Below are maximum atomic spin moment, volume per atom and formation energy for 10 crystals that contain oxygen. The values were computed with r2SCAN, using the unnamed code.

| crystal | structure | max. spin moment of an atom (μB) | volume per atom (Å³) | formation energy (eV/atom) |
|---|---|---|---|---|
| LaMnSbO | P4/nmm | 4.072 | 21.66 | -2.037 |
| Ba3TaRu2O9 | P4/mmm | 0.921 | 13.28 | -2.480 |
| K4MoCO6 | C2 | 0.874 | 16.89 | -1.774 |
| Sr2TiRuO6 | Fm-3m | 1.252 | 12.01 | -2.770 |
| ScTiO3 | R-3c | 0.596 | 10.78 | -3.326 |
| FePbO2 | P4/mmm | 3.448 | 14.09 | -0.678 |
| Mg4CuO5 | I4/m | 0.651 | 9.30 | -2.479 |
| FePbO2 | Cmcm | 2.450 | 16.51 | -1.054 |
| BaY2NiO5 | Immm | 1.625 | 13.65 | -3.055 |
| TaVO4 | Cmc2_1 | 1.516 | 11.64 | -2.759 |

- Maximum atomic spin moment ranges from 0.596 μB for ScTiO3 to 4.072 μB for LaMnSbO.
- Crystals with a larger volume per atom mostly have a larger maximum atomic spin moment as well.
- One exception: K4MoCO6, with volume per atom 16.89 Å³, has a maximum atomic spin moment of 0.874 μB, while BaY2NiO5, with volume per atom 13.65 Å³, has 1.625 μB. So K4MoCO6 has the larger volume per atom but its maximum atomic spin moment is smaller.
- Likewise, Ba3TaRu2O9 has a larger volume per atom than TaVO4 (13.28 Å³ against 11.64 Å³) and still a smaller maximum atomic spin moment (0.921 μB against 1.516 μB).